### The density of states near the Fermi level and maximum atomic spin moment of point defects in crystals that contain germanium

The table below lists the density of states near the Fermi level and maximum atomic spin moment of 8 point defects in crystals that contain germanium. I calculated all values with r2SCAN in VASP.

```json
[
  {"crystal": "Fe6Ge2B", "crystal structure": "P-62m", "defect": "Sb-doped, cell of 27 atoms", "DOS within 0.4 eV of the Fermi level (states/eV per atom)": 0.471, "max. spin moment of an atom (μB)": 2.538},
  {"crystal": "Co9Ge4B2", "crystal structure": "I-42m", "defect": "H interstitial, cell of 31 atoms", "DOS within 0.4 eV of the Fermi level (states/eV per atom)": 0.479, "max. spin moment of an atom (μB)": 0.961},
  {"crystal": "MnAlGe", "crystal structure": "P4/nmm", "defect": "12.5% Si", "DOS within 0.4 eV of the Fermi level (states/eV per atom)": 0.344, "max. spin moment of an atom (μB)": 2.614},
  {"crystal": "LaCrGe3", "crystal structure": "P6_3/mmc", "defect": "25% Mn", "DOS within 0.4 eV of the Fermi level (states/eV per atom)": 0.363, "max. spin moment of an atom (μB)": 3.420},
  {"crystal": "WSiGe", "crystal structure": "Amm2", "defect": "25% Mn", "DOS within 0.4 eV of the Fermi level (states/eV per atom)": 0.242, "max. spin moment of an atom (μB)": 1.628},
  {"crystal": "Fe3Ge", "crystal structure": "Cu3Au type", "defect": "Sb-doped, cell of 32 atoms", "DOS within 0.4 eV of the Fermi level (states/eV per atom)": 0.458, "max. spin moment of an atom (μB)": 2.718},
  {"crystal": "Fe2CoGe", "crystal structure": "F-43m", "defect": "Ni-doped, cell of 32 atoms", "DOS within 0.4 eV of the Fermi level (states/eV per atom)": 0.585, "max. spin moment of an atom (μB)": 2.819},
  {"crystal": "FeGe2", "crystal structure": "I4/mcm", "defect": "Co-doped, cell of 24 atoms", "DOS within 0.4 eV of the Fermi level (states/eV per atom)": 0.433, "max. spin moment of an atom (μB)": 1.958}
]
```

Knowing the density of states near the Fermi level of a crystal in this table tells me little about its maximum atomic spin moment. The maximum atomic spin moment ranges from 0.961 μB for the H interstitial in Co9Ge4B2 to 3.420 μB for LaCrGe3 with 25% Mn.